Calculated Debye temperature, elastic constant C12, elastic constant C33 and mean nearest-neighbour distance of crystals of space group R-3m that contain sulfur

Listed below are 9 crystals of space group R-3m that contain sulfur with their Debye temperature, elastic constant C12, elastic constant C33 and mean nearest-neighbour distance, as obtained from PET-MAD-S 1.6 calculations in UPET 0.3.1.

```
crystal  elastic Debye temperature (K)  C12 (GPa)  C33 (GPa)  mean nearest-neighbour distance (Å)
Pb5SeS4                         205.93      31.57      75.12                                3.003
Sn2SeS                          245.96      29.90      73.59                                2.946
CdSn3S4                         243.98      46.28      87.96                                2.848
Hg2SeS                          151.54      55.40      96.39                                2.809
Ge2SeS                          318.62      26.95      86.67                                2.749
LiYS2                           378.60      29.55      77.73                                2.733
LiSbS2                          321.84      28.40      68.14                                2.715
In2CS                           377.96      56.81     208.80                                2.483
PtSn3S8                         284.82      26.01     107.56                                2.480
```

Where the Debye temperature is higher, the mean nearest-neighbour distance is mostly smaller. Against the trend, LiYS2, although its Debye temperature (378.60 K) is higher than that of PtSn3S8 (284.82 K), has a mean nearest-neighbour distance of 2.733 Å, which is larger than the 2.480 Å of PtSn3S8. Sn2SeS and Hg2SeS also depart from the tendency. Sn2SeS has the higher Debye temperature (245.96 K vs. 151.54 K) but the larger mean nearest-neighbour distance (2.946 Å vs. 2.809 Å). The highest Debye temperature in the table belongs to LiYS2 (378.60 K), the lowest Debye temperature to Hg2SeS (151.54 K). Among the 4 crystals that contain selenium, the Debye temperature averages 230.51 K. The other crystals average 321.44 K.